Using MS2 as implemented in GPAW, the mean nearest-neighbour distance and band gap were calculated for 12 crystals that contain rubidium. The results are shown below. The mean atomic mass in the table is simply derived from the formula of each crystal.

| crystal | mean nearest-neighbour distance (Å) | band gap (eV) | mean atomic mass (u) |
|---|---|---|---|
| RbAuSe (Cmcm) | 2.785 | 2.061 | 120 |
| RbI (rock salt) | 3.710 | 4.529 | 106 |
| RbLaSe2 (R-3m) | 3.146 | 2.544 | 96 |
| Rb2Se (antifluorite) | 3.480 | 2.257 | 83 |
| RbBr (rock salt) | 3.467 | 4.958 | 83 |
| Rb2S (antifluorite) | 3.357 | 2.422 | 68 |
| RbCl (P6_3/mmc) | 3.240 | 5.138 | 60 |
| RbCl (rock salt) | 3.302 | 5.599 | 60 |
| RbH (P6_3/mmc) | 2.902 | 3.637 | 43 |
| RbSrCO3F (P-6m2) | 1.849 | 4.642 | 36 |
| Rb2SiF6 (Fm-3m) | 2.002 | 7.833 | 35 |
| RbClO3 (R3m) | 1.820 | 5.694 | 34 |

On the whole, the band gap decreases as the mean atomic mass increases. A case that runs against it is RbI, whose mean atomic mass of 106 u exceeds the 68 u of Rb2S, while its band gap of 4.529 eV is larger than the value for Rb2S, 2.422 eV. When one element is replaced by the one below it in the periodic table, the band gap goes down each time (RbCl (rock salt) 5.599 eV, RbBr 4.958 eV, RbI 4.529 eV). The largest band gap in the table is that of Rb2SiF6, at 7.833 eV. At the other end stands RbAuSe, with 2.061 eV. The 3 crystals that contain selenium have a mean band gap of 2.287 eV. The others have a mean of 4.939 eV.